### Results for crystals of space group Pmm2: minimum optical phonon frequency, formation energy, Young's modulus and mean nearest-neighbour distance

Listed below are the calculated minimum optical phonon frequency, formation energy, Young's modulus and mean nearest-neighbour distance of 8 crystals of space group Pmm2. All values come from PET-OMat-S calculations carried out in UPET.

| crystal | min. optical phonon at Γ (cm⁻¹) | formation energy (eV/atom) | Young's modulus (GPa) | mean nearest-neighbour distance (Å) |
|---|---|---|---|---|
| Pd2PtRuSi8 | 46 | -0.317 | 27.8 | 2.4589 |
| ZnPbSbP | 45 | 0.058 | 52.9 | 2.5603 |
| ZrTiH2 | 62 | -0.390 | 62.4 | 1.9403 |
| In2Ni3Cu3 | 94 | -0.039 | 120.4 | 2.5763 |
| TiAlNi6 | 127 | -0.407 | 176.2 | 2.5013 |
| FeNi4Pd2Pt | 103 | -0.049 | 203.9 | 2.5341 |
| CoNiCuIr | 117 | 0.063 | 248.7 | 2.5367 |
| TaCrN2 | 204 | -0.815 | 452.8 | 2.1309 |

The formation energy broadly follows the mean nearest-neighbour distance: where the mean nearest-neighbour distance is larger, the formation energy is mostly higher too. An exception is found in In2Ni3Cu3 and CoNiCuIr: although the mean nearest-neighbour distance of In2Ni3Cu3 is larger (2.5763 Å against 2.5367 Å), its formation energy is lower than that of CoNiCuIr (-0.039 eV/atom against 0.063 eV/atom).

Of all crystals listed, CoNiCuIr has the highest formation energy (0.063 eV/atom), while TaCrN2 has the lowest (-0.815 eV/atom). Separating the 4 crystals that contain nickel from the rest gives a mean formation energy of -0.108 eV/atom for the former and -0.366 eV/atom for the latter.